### A table of crystals that contain magnesium with their exciton binding energy and energy of the first bright exciton

The values in the table were not taken from experiment but calculated with G0W0+BSE in VASP 6.6.1: they gave the exciton binding energy and energy of the first bright exciton of 9 crystals that contain magnesium. Before these calculations, the crystal structures had been relaxed with r2SCAN.

<table>
<tr><th>crystal</th><th>structure</th><th>binding energy of the lowest direct exciton (eV)</th><th>first bright exciton (eV)</th></tr>
<tr><td>CaMgC2O6</td><td>R-3</td><td>3.364</td><td>6.91</td></tr>
<tr><td>MgV2O6</td><td>C2/m</td><td>1.960</td><td>2.94</td></tr>
<tr><td>MgF2</td><td>rutile</td><td>1.646</td><td>10.12</td></tr>
<tr><td>MgTa2O6</td><td>C2/m</td><td>1.468</td><td>5.27</td></tr>
<tr><td>MgTiO3</td><td>R3c</td><td>1.060</td><td>5.15</td></tr>
<tr><td>Ca2MgO3</td><td>P-3m1</td><td>0.869</td><td>6.34</td></tr>
<tr><td>MgO</td><td>R-3m</td><td>0.803</td><td>6.18</td></tr>
<tr><td>MgO</td><td>P4_2/mnm</td><td>0.774</td><td>5.32</td></tr>
<tr><td>MgO</td><td>rock salt</td><td>0.624</td><td>7.34</td></tr>
</table>

We found no clear connection between energy of the first bright exciton and exciton binding energy among these crystals. In this set, the exciton binding energy ranged from 0.624 eV for MgO (rock salt) to 3.364 eV for CaMgC2O6.